Density and volume per atom for a set of crystals that contain calcium

The density and volume per atom listed here for 6 crystals that contain calcium are calculated values. We obtained them with MACE-MPA-0 in MACE. Keep in mind that the mean atomic mass is fixed by the formula alone and is not a calculated result.

```
crystal    structure  mean atomic mass (u)  density (g/cm³)  volume per atom (Å³)
CaZr2PbO6     P4/mmm                 52.57            5.963                 14.64
Ca2ScTaO6      Fm-3m                 40.21            5.059                 13.20
CaTiO3          Amm2                 27.19            3.753                 12.03
Ca2As2O7        C2/m                 31.09            3.443                 14.99
KCaCO3F        P-6m2                 22.60            2.512                 14.94
CaMg            R-3m                 32.19            1.633                 32.73
```

The volume per atom ranges from 12.03 Å³ for CaTiO3 to 32.73 Å³ for CaMg. As a rule, the density is lower where the volume per atom is larger. This is a tendency, not a strict law. CaZr2PbO6 and CaTiO3 are an example where the tendency fails: the volume per atom of CaZr2PbO6 is larger (14.64 Å³ against 12.03 Å³), and still its density, 5.963 g/cm³, is higher than the 3.753 g/cm³ found for CaTiO3. Although its atoms take up more room, CaZr2PbO6 is the denser of the two. This is because the mean atomic mass of CaZr2PbO6 is 52.57 u, compared with 27.19 u for CaTiO3.

Some of the crystals listed exist only on paper. Calculations like these do not show which of them can be made.